Here I collect 12 point defects in crystals that contain zinc together with their change in volume per atom and distance to the site's neighbours. All values come from my own PET-OMat-S calculations in UPET 0.3.1.

<table>
<tr><th>crystal</th><th>crystal structure</th><th>defect</th><th>change in volume (%)</th><th>mean distance to neighbours (Å)</th></tr>
<tr><td>ZnGeAs2</td><td>I-42d</td><td>12.5% Ag, +3% biaxial strain in the (001) plane</td><td>0.23</td><td>2.55</td></tr>
<tr><td>Zn2CdSe3</td><td>P3m1</td><td>In-doped, cell of 36 atoms</td><td>0.68</td><td>2.65</td></tr>
<tr><td>MgZn3S4</td><td>Pmm2</td><td>12.5% P, +3% biaxial strain in the (001) plane</td><td>1.00</td><td>2.44</td></tr>
<tr><td>MgZn2Cd3O6</td><td>P3m1</td><td>Al-doped, cell of 36 atoms</td><td>−0.92</td><td>1.83</td></tr>
<tr><td>Mg2ZnO3</td><td>P-3m1</td><td>N-doped, cell of 24 atoms</td><td>0.57</td><td>2.13</td></tr>
<tr><td>ZnCd3Se4</td><td>P-43m</td><td>As-doped, cell of 32 atoms</td><td>0.18</td><td>2.55</td></tr>
<tr><td>ScZnGaO4</td><td>R3m</td><td>Pb-doped, cell of 28 atoms</td><td>3.31</td><td>2.36</td></tr>
<tr><td>Mg4ZnO5</td><td>R-3m</td><td>Au-doped, cell of 40 atoms</td><td>2.57</td><td>2.29</td></tr>
<tr><td>Zn2CdO3</td><td>Cm</td><td>12.5% Mn</td><td>1.08</td><td>2.08</td></tr>
<tr><td>Zn2SiGeAs4</td><td>I-4</td><td>Al-doped, cell of 32 atoms</td><td>0.62</td><td>2.45</td></tr>
<tr><td>ZnCu2GeSe4</td><td>I-42m</td><td>Mg-doped, cell of 32 atoms</td><td>2.25</td><td>2.57</td></tr>
<tr><td>ZnCdCu4Sn2S8</td><td>P-42m</td><td>V-doped, cell of 32 atoms</td><td>−2.06</td><td>2.27</td></tr>
</table>

Of the crystals in the table, Pb-doped ScZnGaO4 has the largest change in volume per atom (3.31 %) and V-doped ZnCdCu4Sn2S8 the smallest (−2.06 %). I can make out no clear relation between distance to the site's neighbours and change in volume per atom in this table.